## Overview of defect formation energy and maximum gap near the Fermi level in tellurium vacancies

The table lists the defect formation energy and maximum gap near the Fermi level of 6 tellurium vacancies, calculated with PBE+D3(BJ) in ABINIT.

```
crystal      crystal structure                                       defect  defect formation energy (eV)  max. gap near the Fermi level (eV)
BiSb3Te4Se2                 Cm   Te vacancy (site 1 of 4), cell of 29 atoms                           1.5                                0.21
BiSb3Te3Se3                 Cm   Te vacancy (site 3 of 3), cell of 29 atoms                           1.6                                0.30
Bi4Te3S3                    Cm  Te vacancy (next to 6 Bi), cell of 29 atoms                           1.6                                0.38
GaInTe2                  P-6m2  Te vacancy (next to 3 Ga), cell of 31 atoms                           2.1                                0.43
Ga2TeSe                     Cm   Te vacancy (site 2 of 3), cell of 35 atoms                           2.3                                0.56
Al4TeSe2S                 P3m1                 Te vacancy, cell of 31 atoms                           1.8                                0.68
```

The largest maximum gap near the Fermi level in the table belongs to the Te vacancy in Al4TeSe2S (0.68 eV), the smallest to the Te vacancy in BiSb3Te4Se2 (0.21 eV). The maximum gap near the Fermi level generally follows the defect formation energy: a higher defect formation energy mostly comes with a larger maximum gap near the Fermi level.

The Te vacancy in GaInTe2 has a higher defect formation energy than the Te vacancy in Al4TeSe2S (2.1 eV against 1.8 eV), yet its maximum gap near the Fermi level is smaller: 0.43 eV against 0.68 eV. Averaged over the 3 crystals that contain bismuth, the maximum gap near the Fermi level is 0.30 eV, compared with 0.56 eV for the rest.